For 13 crystals of space group I-4m2, the band gap, density and volume per atom were calculated with PBEsol, using Quantum ESPRESSO, and are listed below. The mean atomic mass requires no calculation. It is fixed by the formula.

| crystal | band gap (eV) | mean atomic mass (u) | density (g/cm³) | volume per atom (Å³) |
|---|---|---|---|---|
| Si9C | 0.000 | 26.5 | 2.474 | 17.77 |
| Mg3SeS2 | 2.854 | 36.0 | 2.525 | 23.68 |
| Ga4InP5 | 1.309 | 54.9 | 4.315 | 21.11 |
| CaGaCuP2 | 0.000 | 47.1 | 4.452 | 17.55 |
| ZrSiO4 | 3.368 | 30.6 | 4.455 | 11.39 |
| In3P2N | 0.000 | 70.1 | 5.363 | 21.70 |
| GaIn4SbAs4 | 0.000 | 95.0 | 5.589 | 28.24 |
| In5AsP2N2 | 0.000 | 73.9 | 5.739 | 21.38 |
| Zr2SiPbO8 | 2.175 | 45.5 | 6.088 | 12.40 |
| MgHg4S5 | 0.000 | 98.7 | 6.599 | 24.83 |
| GaIn2N3 | 0.000 | 56.9 | 6.766 | 13.96 |
| Be2Hg3Se4S | 0.000 | 96.8 | 7.035 | 22.84 |
| MgHg4Se5 | 0.000 | 122.2 | 7.156 | 28.35 |

As a tendency, the crystals with the higher mean atomic masses also have the higher densities. The tendency does not hold for In3P2N compared with Zr2SiPbO8. Although the mean atomic mass of In3P2N is higher, at 70.1 u against 45.5 u, its density of 5.363 g/cm³ is lower than the 6.088 g/cm³ of Zr2SiPbO8. Although the atoms of In3P2N are heavier than those of Zr2SiPbO8, In3P2N is the less dense crystal. The reason is the volume per atom, 21.70 Å³ for In3P2N and 12.40 Å³ for Zr2SiPbO8. Density is mean atomic mass divided by this volume. The 3 crystals that contain mercury have a mean density of 6.930 g/cm³, the others a mean of 4.777 g/cm³. As a rule, PBEsol yields band gaps smaller than those measured.